## Crystals with the zinc-blende structure: calculated minimum direct gaps

Here we compare 13 crystals with the zinc-blende structure in terms of their minimum direct gaps. The values were computed with G0W0@PBEsol, using VASP 6.6.1. The geometries used here come from an earlier relaxation with PBEsol. It should be kept in mind that the mean atomic mass follows from the formula alone and is not a computed result.

```
crystal  minimum direct gap (eV)  mean atomic mass (u)
PbSe                       1.590                   143
ZnTe                       2.216                    96
HfC                        0.652                    95
AgCl                       2.586                    72
BSb                        3.309                    66
TiGe                       0.393                    60
KBr                        7.252                    60
CuCl                       1.680                    49
ZnS                        3.334                    49
BeSe                       5.782                    44
AlP                        4.158                    29
SiC                        5.613                    20
BN                        11.058                    12
```

- The minimum direct gap is largest for BN (11.058 eV) and smallest for TiGe (0.393 eV).
- On the whole, the minimum direct gap is smaller in crystals whose mean atomic mass is higher, although not in every case.
- One exception is ZnTe: its mean atomic mass of 96 u is higher than that of TiGe (60 u), but its minimum direct gap, 2.216 eV, is larger than the 0.393 eV of TiGe.
- A further exception involves BSb and CuCl: BSb has the higher mean atomic mass (66 u against 49 u), yet its minimum direct gap is larger than that of CuCl (3.309 eV against 1.680 eV).